Calculations with rSCAN in GPAW were carried out for 8 crystals that contain iron, and the resulting density and band gap are tabulated below. Mean atomic masses are taken from the chemical formula and are not results of the calculations.

| crystal | density (g/cm³) | band gap (eV) | mean atomic mass (u) |
|---|---|---|---|
| NbFeBi (half-Heusler) | 10.8 | 0.82 | 119 |
| VFeBi (half-Heusler) | 10.2 | 0.62 | 105 |
| FeMo (CsCl type) | 9.2 | 0.00 | 76 |
| NbFeSb (half-Heusler) | 8.7 | 0.73 | 90 |
| TiFe2Sn (Heusler) | 8.6 | 0.38 | 70 |
| VFeSb (half-Heusler) | 8.0 | 0.59 | 76 |
| FeSi (CsCl type) | 6.8 | 0.00 | 42 |
| Fe2S3 (R-3c) | 5.0 | 0.00 | 42 |

A tendency is seen for the mean atomic mass to be higher in crystals whose band gap is larger. TiFe2Sn does not follow this tendency. Compared with FeMo, it has the larger band gap (0.38 eV against 0.00 eV), but the lower mean atomic mass (70 u against 76 u).